Table of calculated effective electron mass, minimum optical phonon frequency, effective hole mass and maximum zone-centre phonon frequency without LO shift for crystals of space group Cm

Calculations with PBE, carried out in GPAW, provided the effective electron mass, minimum optical phonon frequency, effective hole mass and maximum zone-centre phonon frequency without LO shift of the 9 crystals of space group Cm given in the table.

| crystal | electron mass (mₑ) | min. optical phonon at Γ (cm⁻¹) | hole mass (mₑ) | max. phonon at Γ, no LO shift (cm⁻¹) |
|---|---|---|---|---|
| SiGe | 0.28 | 89 | 0.1 | 466.25 |
| MgZn2CdTe4 | 0.09 | 36 | 0.2 | 249.79 |
| Li2CuTeS3I | 0.40 | 60 | 0.8 | 366.52 |
| AlGa5As6 | 0.03 | 60 | 0.1 | 340.61 |
| GaAlSb2 | 0.03 | 46 | 0.1 | 304.17 |
| AlIn2As2P | 0.04 | 60 | 0.1 | 397.18 |
| AlGa4As5 | 0.03 | 68 | 0.1 | 348.29 |
| Na2Bi2TeS3 | 0.22 | 37 | 0.7 | 225.20 |
| MgZnCd2Te4 | 0.09 | 34 | 0.2 | 242.93 |

A mean effective electron mass of 0.03 mₑ is obtained for the 4 crystals that contain aluminium, compared with 0.22 mₑ for the rest. The effective hole masses and effective electron masses in the table are broadly correlated: crystals with a larger effective hole mass mostly show a larger effective electron mass. This trend is not followed by MgZn2CdTe4 and SiGe. For MgZn2CdTe4, the effective hole mass is 0.2 mₑ and the effective electron mass is 0.09 mₑ, while for SiGe they are 0.1 mₑ and 0.28 mₑ. Thus the effective hole mass of MgZn2CdTe4 is larger, but its effective electron mass is smaller.